### A comparison of band gap and effective electron mass among crystals of space group Fm-3m

Using GLLB-SC calculations run in GPAW 26.7.0, the band gap and effective electron mass were determined for 8 crystals of space group Fm-3m. The results are shown below. Before these calculations, the structures were relaxed with a different method, r2SCAN. The mean atomic mass given in the table is not a calculated result but follows directly from the chemical formula.

| crystal | mean atomic mass (u) | band gap (eV) | electron mass (mₑ) |
|---|---|---|---|
| Ba2ZrTiO6 | 51 | 4.67 | 0.8 |
| Sr2ZrTiO6 | 41 | 4.84 | 0.8 |
| BaSrTi2O6 | 42 | 3.80 | 0.8 |
| CaSiF6 | 23 | 13.88 | 0.7 |
| Cs2InAgF6 | 60 | 5.11 | 0.5 |
| Cs2KInI6 | 118 | 2.71 | 0.4 |
| K2SnBr6 | 75 | 2.69 | 0.4 |
| CsTlBr3 | 115 | 0.81 | 0.2 |

The two ends of the range in band gap are marked by CaSiF6, with 13.88 eV, and by CsTlBr3, with 0.81 eV. The band gap and the mean atomic mass broadly move in opposite directions. Where the band gap is larger, the mean atomic mass is usually lower. The trend does not hold for every pair. For Cs2InAgF6 the band gap is 5.11 eV, larger than the 3.80 eV of BaSrTi2O6, but the mean atomic mass of Cs2InAgF6 is 60 u, which is higher than the 42 u found for BaSrTi2O6. Cs2KInI6 and K2SnBr6 have almost the same band gap, 2.71 eV and 2.69 eV, yet their values of the mean atomic mass differ clearly, at 118 u and 75 u.